The following table gives calculated values for 10 crystals of space group P4mm. The density of states near the Fermi level and mean nearest-neighbour distance were computed with r2SCAN+SOC, and all runs were performed with the unnamed code. The present calculations do not address whether all of these crystals can be made. Certain of them exist only on paper.

```
crystal   DOS within 0.2 eV of the Fermi level (states/eV per atom)  mean nearest-neighbour distance (Å)
TaWMo2N2                                                      0.356                                2.167
TiCuRuW                                                       0.406                                2.588
IrRuSiGe                                                      0.426                                2.540
TiAgRuW                                                       0.519                                2.672
TiCuRhW                                                       0.680                                2.606
Hf2TaWN2                                                      0.767                                2.257
Zr2TaWN2                                                      0.791                                2.246
Ti2TaWN2                                                      0.792                                2.172
TiIrRuW                                                       0.862                                2.573
TiCuPtW                                                       0.889                                2.643
```

A comparison of mean nearest-neighbour distance and density of states near the Fermi level across the table reveals no clear trend. The mean nearest-neighbour distance ranges from 2.167 Å for TaWMo2N2 to 2.672 Å for TiAgRuW. For the series Ti2TaWN2 2.172 Å, Zr2TaWN2 2.246 Å, Hf2TaWN2 2.257 Å, which changes one element down a group, the mean nearest-neighbour distance grows at each step without interruption. TiCuRuW and TiCuRhW have nearly the same mean nearest-neighbour distance (2.588 Å and 2.606 Å) but clearly different values of density of states near the Fermi level (0.406 states/eV per atom and 0.680 states/eV per atom).